## Computed values: substitution energy, change in volume per atom and distance to the site's neighbours of bismuth-doped crystals

In this example, SevenNet and SevenNet-0 were used to calculate the substitution energy, change in volume per atom and distance to the site's neighbours for 10 bismuth-doped crystals, and the results are collected in the table below.

| crystal | crystal structure | defect | substitution energy (eV) | change in volume (%) | mean distance to neighbours (Å) |
|---|---|---|---|---|---|
| Na5Li3 | Im-3m | Bi-doped, cell of 32 atoms | -1.5 | -1.9 | 3.289 |
| Ag2PdO2 | Immm | Bi-doped, cell of 35 atoms | -1.0 | 2.8 | 2.367 |
| CaCu2O3 | Pmmn | Bi-doped, cell of 48 atoms | -0.4 | 2.3 | 2.271 |
| SnSe | rock salt | Bi-doped, cell of 32 atoms | 0.3 | 0.6 | 3.000 |
| RhSn2 | I4/mcm | Bi-doped, cell of 24 atoms | 0.4 | 1.0 | 3.314 |
| SnSeS | Imma | Bi-doped, cell of 24 atoms | 0.5 | 2.8 | 2.863 |
| LiMoC2 | R-3m | Bi-doped, cell of 28 atoms | 4.1 | 6.0 | 2.339 |
| TaN | WC type | Bi-doped, cell of 36 atoms | 5.9 | 2.5 | 2.469 |
| Si2N2O | Cmc2_1 | Bi-doped, cell of 30 atoms | 6.4 | 4.8 | 2.145 |
| Zr2TiN3 | I4/mmm | Bi-doped, cell of 30 atoms | 6.8 | 2.3 | 2.493 |

One trend stands out: when the distance to the site's neighbours is larger, the change in volume per atom is in most cases smaller. Not every pair follows it. Compare Bi-doped SnSeS and Bi-doped CaCu2O3: the distance to the site's neighbours of Bi-doped SnSeS is 2.863 Å, that of Bi-doped CaCu2O3 is 2.271 Å, but for the change in volume per atom we find 2.8 % for Bi-doped SnSeS and 2.3 % for Bi-doped CaCu2O3, so the change in volume per atom of Bi-doped SnSeS is larger. A quick scan shows that the change in volume per atom ranges from -1.9 % for Bi-doped Na5Li3 up to 6.0 % for Bi-doped LiMoC2. All defects here are neutral. Their energies refer to atoms exchanged with the pure elements.